### Density of states near the Fermi level and work function of films with (100) faces that contain molybdenum

Calculations with PBE in GPAW 26.7.0 give the density of states near the Fermi level and work function of the 6 films with (100) faces that contain molybdenum listed here. The calculations start from structures that had already been relaxed with LDA.

| crystal | crystal structure | film | DOS within 0.2 eV of the Fermi level (states/eV per atom) | work function (eV) |
|---|---|---|---|---|
| W3Mo2(100) | C2/m | 12.8 Å | 0.733 | 4.32 |
| Al6CuIrMo(100) | I4mm | 8.0 Å | 0.491 | 4.32 |
| WMoSi4(100) | Cmmm | 6.7 Å | 0.619 | 4.24 |
| WMo(100) | Cmmm | 7.8 Å | 1.273 | 4.06 |
| Nb2W3Mo2(100) | C2/m | 9.9 Å | 0.761 | 3.84 |
| Ti3MoN2(100) | Imm2 | 8.2 Å | 0.743 | 3.54 |

Crystals with a larger work function tend to have a lower density of states near the Fermi level. WMo(100) and Ti3MoN2(100) go against this tendency. The work function of WMo(100) is larger (4.06 eV against 3.54 eV), while its density of states near the Fermi level is higher: 1.273 states/eV per atom against 0.743 states/eV per atom.